# Comparing formation energy and mean nearest-neighbour distance across crystals of space group Cmcm

The table lists 7 crystals of space group Cmcm together with their formation energy and mean nearest-neighbour distance. All values were calculated with PBEsol in VASP 6.6.1.

```
crystal,formation energy (eV/atom),mean nearest-neighbour distance (Å)
CaBi2,-0.59,3.2556
Sr2AuP,-0.78,2.9886
GdGa,-0.65,2.8142
Al2Co,-0.38,2.4754
MgSb2O5,-1.67,2.0525
CaRhO3,-1.83,2.0496
NbCrO4,-2.33,1.8618
```

For the formation energy, the two ends of the range are Al2Co and NbCrO4. Al2Co sits at the top with -0.38 eV/atom, and NbCrO4 sits at the bottom with -2.33 eV/atom. For most crystals here, the mean nearest-neighbour distance and the formation energy change in the same direction. A larger mean nearest-neighbour distance usually comes with a higher formation energy. Not every pair fits. Compare Sr2AuP (mean nearest-neighbour distance 2.9886 Å, formation energy -0.78 eV/atom) with Al2Co (mean nearest-neighbour distance 2.4754 Å, formation energy -0.38 eV/atom). The mean nearest-neighbour distance is larger for Sr2AuP, and yet the formation energy is lower. The 3 crystals that contain oxygen have a mean formation energy of -1.94 eV/atom. For the rest, the mean is -0.60 eV/atom.